Table of defect formation energy, outward shift of the neighbours and maximum shift of a host atom for point defects in crystals that contain tellurium

Calculations with rev-vdW-DF2 in VASP yield the defect formation energy, outward shift of the neighbours and maximum shift of a host atom for 10 point defects in crystals that contain tellurium. These values make up the table.

| crystal | crystal structure | defect | defect formation energy (eV) | mean outward shift of neighbours (Å) | max. shift of a host atom (Å) |
|---|---|---|---|---|---|
| TiMoTe4 | P-6m2 | Te-on-Mo antisite, cell of 24 atoms | 2.8 | 0.306 | 0.700 |
| WMoTe3S | P3m1 | S-on-W antisite, cell of 24 atoms | 3.9 | 0.103 | 0.159 |
| Mo4Te6SeS | P3m1 | S-on-Mo antisite (site 4 of 4), cell of 36 atoms | 4.1 | 0.141 | 0.312 |
| WMoTe3Se | P3m1 | W-on-Te antisite (site 1 of 3), cell of 24 atoms | 4.6 | -0.237 | 0.254 |
| SnBiSbTe4 | R3m | Te-on-Bi antisite, cell of 28 atoms | 1.2 | -0.018 | 0.121 |
| GeBiSb3Te7 | P3m1 | Sb-on-Te antisite (site 7 of 7), cell of 36 atoms | 0.6 | -0.115 | 0.119 |
| GeSb2Te2Se2 | R3m | Sb-on-Se antisite (next to 3 Ge), cell of 28 atoms | 0.7 | 0.034 | 0.189 |
| NbMoTe4 | P-6m2 | Te-on-Mo antisite, cell of 24 atoms | 3.6 | 0.214 | 0.214 |
| Sc2SnTe4 | R-3m | Sc-on-Sn antisite, cell of 28 atoms | -1.4 | -0.135 | 0.137 |
| MoTeSe | Cm | Te vacancy (site 1 of 4), cell of 23 atoms | 2.3 | -0.083 | 0.155 |

On the whole, the crystals with the larger maximum shift of a host atom are also those with the higher defect formation energy. The tendency does not hold for the Te-on-Mo antisite in TiMoTe4 and the S-on-W antisite in WMoTe3S. Although the maximum shift of a host atom is larger for the Te-on-Mo antisite in TiMoTe4, at 0.700 Å compared with 0.159 Å, its defect formation energy of 2.8 eV is lower than the 3.9 eV of the S-on-W antisite in WMoTe3S. The defect formation energy is highest for the W-on-Te antisite in WMoTe3Se (4.6 eV). It is lowest for the Sc-on-Sn antisite in Sc2SnTe4 (-1.4 eV). A mean defect formation energy of 3.5 eV holds for the 6 crystals that contain molybdenum. The rest have a mean of 0.3 eV. All defects considered here carry no charge. Their energies are given for exchange of atoms with the pure elements.